The following table gives the elastic constant C44, elastic constant C33 and basal-plane product of resistivity and mean free path of 7 crystals of space group P4/mmm. Every value in it was calculated with PBE in VASP.

| crystal | C44 (GPa) | C33 (GPa) | basal-plane product of resistivity and mean free path (×10⁻¹⁶ Ω m²) |
|---|---|---|---|
| FeNi | 121.99 | 290.53 | 6.86 |
| FePt | 110.84 | 303.84 | 6.89 |
| FePd | 96.08 | 252.46 | 7.60 |
| TiTaRu2 | 88.00 | 291.88 | 10.90 |
| MnAl | 121.98 | 145.92 | 11.20 |
| ZnNi | 103.57 | 173.34 | 13.45 |
| TaAl | 107.08 | 221.18 | 15.69 |

Of the crystals in the table, TaAl has the largest basal-plane product of resistivity and mean free path (15.69 ×10⁻¹⁶ Ω m²) and FeNi the smallest (6.86 ×10⁻¹⁶ Ω m²). Where the basal-plane product of resistivity and mean free path is larger, the elastic constant C33 is mostly lower. Not every pair fits. For TaAl and MnAl the basal-plane product of resistivity and mean free path is 15.69 ×10⁻¹⁶ Ω m² and 11.20 ×10⁻¹⁶ Ω m², the elastic constant C33 221.18 GPa and 145.92 GPa, so TaAl has the higher elastic constant C33 in spite of its larger basal-plane product of resistivity and mean free path.